For 14 crystals of space group Pm that contain germanium, the volume per atom and density were calculated with PET-OMAD-S using UPET, and the results are given below. No calculation is needed for the mean atomic mass, which follows from the formula.

```
crystal        volume per atom (Å³)  mean atomic mass (u)  density (g/cm³)
MgZn3Ge4Te12                  28.01                   102              6.1
GeSnSe2                       24.67                    87              5.9
Si5GeSb8                      31.32                    85              4.5
Nb3Co3Si2GeSn                 15.17                    70              7.7
TiCoNi2Ge4                    13.92                    64              7.7
Ti3TaSi3Ge                    14.88                    60              6.7
Si5Ge6Sn                      22.29                    58              4.3
Ti2Mo2Si3Ge                   14.88                    56              6.2
Hf3Si2GeN8                    13.33                    55              6.9
HfGe2N4                       13.72                    54              6.6
Ti3NbSi3Ge                    14.86                    49              5.5
Si3Ge4C                       18.41                    48              4.4
Ti3VSi3Ge                     14.19                    44              5.1
Si7GeC8                       10.54                    23              3.6
```

Where the mean atomic mass is higher, the volume per atom is mostly larger too. TiCoNi2Ge4 departs from this pattern relative to Si3Ge4C. Its mean atomic mass is higher, 64 u against 48 u, while its volume per atom is smaller, 13.92 Å³ against 18.41 Å³.